### Calculated maximum shift of a host atom, outward shift of the neighbours, maximum gap near the Fermi level and maximum atomic spin moment of indium vacancies in crystals that contain oxygen

Calculated values (PBEsol, VASP) of the maximum shift of a host atom, outward shift of the neighbours, maximum gap near the Fermi level and maximum atomic spin moment are tabulated for 11 indium vacancies in crystals that contain oxygen.

| crystal | crystal structure | defect | max. shift of a host atom (Å) | mean outward shift of neighbours (Å) | max. gap near the Fermi level (eV) | max. spin moment of an atom (μB) |
|---|---|---|---|---|---|---|
| In2CdO4 | Imma | In vacancy (6-fold site), cell of 27 atoms | 0.242 | 0.212 | 0.37 | 0.27 |
| AlIn3O6 | R3 | In vacancy (site 1 of 3), cell of 39 atoms | 0.197 | 0.163 | 1.74 | 0.33 |
| CsInO2 | P6_3/mmc | In vacancy, cell of 31 atoms | 0.298 | 0.293 | 2.09 | 0.39 |
| In2SiGeO7 | Cm | In vacancy, cell of 32 atoms | 0.656 | 0.322 | 2.12 | 0.47 |
| ScAlIn2O6 | R3 | In vacancy (site 1 of 2), cell of 39 atoms | 0.374 | 0.191 | 2.26 | 0.42 |
| MgAlInO4 | Imma | In vacancy, cell of 27 atoms | 0.123 | 0.088 | 2.69 | 0.33 |
| ScInO3 | R32 | In vacancy, cell of 39 atoms | 0.268 | 0.207 | 2.72 | 0.40 |
| InBO3 | R-3c | In vacancy, cell of 39 atoms | 0.140 | 0.121 | 2.88 | 0.25 |
| NbInO4 | P2/c | In vacancy, cell of 23 atoms | 0.250 | 0.137 | 2.90 | 0.79 |
| TaInO4 | P2/c | In vacancy, cell of 23 atoms | 0.332 | 0.065 | 3.05 | 0.56 |
| Sc2AlInO6 | R3 | In vacancy, cell of 39 atoms | 0.375 | 0.179 | 3.48 | 0.44 |

Where the maximum atomic spin moment is larger, the maximum shift of a host atom is mostly larger too. An exception is the In vacancy in NbInO4: its maximum atomic spin moment is larger than that of the In vacancy in ScAlIn2O6 (0.79 μB against 0.42 μB), yet its maximum shift of a host atom is smaller (0.250 Å against 0.374 Å). The maximum shift of a host atom ranges from 0.123 Å for the In vacancy in MgAlInO4 to 0.656 Å for the In vacancy in In2SiGeO7.